## Crystals of two elements and their calculated volume per atom and density

For 14 crystals of two elements, we calculated the volume per atom and density with PBE, using VASP, and collect the results in the following table. The mean atomic mass in the table is not a result of the calculations. It follows directly from the chemical formula.

```
crystal            volume per atom (Å³)  mean atomic mass (u)  density (g/cm³)
CO2 (P6_322)                       8.96                    15             2.72
NbFe3 (Fm-3m)                     12.80                    65             8.45
Al4Ni3 (C2/m)                     14.47                    41             4.66
TaMo3 (Fm-3m)                     16.31                   117            11.93
NbAl (Cmmm)                       16.82                    60             5.92
TiAu (P-3m1)                      17.72                   122            11.47
InCu (R-3m)                       18.59                    89             7.97
Ge3P4 (Fd-3m)                     19.81                    49             4.09
Si5Ge3 (Cmm2)                     21.53                    45             3.45
InP (WC type)                     22.08                    73             5.48
CaGe2 (CdI2 type)                 23.60                    62             4.35
FeCl3 (ReO3 type)                 26.80                    41             2.51
Bi5As3 (R3m)                      31.74                   159             8.30
Sn15C (Amm2)                      33.57                   112             5.54
```

The density ranges from 2.51 g/cm³ for FeCl3 to 11.93 g/cm³ for TaMo3. Looking down the table, one sees that the density mostly follows the mean atomic mass: crystals with a higher mean atomic mass usually have a higher density.

A comparison of Sn15C with NbFe3 runs against this tendency: Sn15C has a higher mean atomic mass (112 u against 65 u), and yet its density, 5.54 g/cm³, is lower than the 8.45 g/cm³ of NbFe3. The atoms of Sn15C are heavier on average, yet it is less dense than NbFe3. They occupy more space (33.57 Å³ against 12.80 Å³ per atom), and density is mean atomic mass over volume per atom. For the 3 crystals that contain germanium, the mean density comes to 3.96 g/cm³. The other crystals give a mean of 6.81 g/cm³.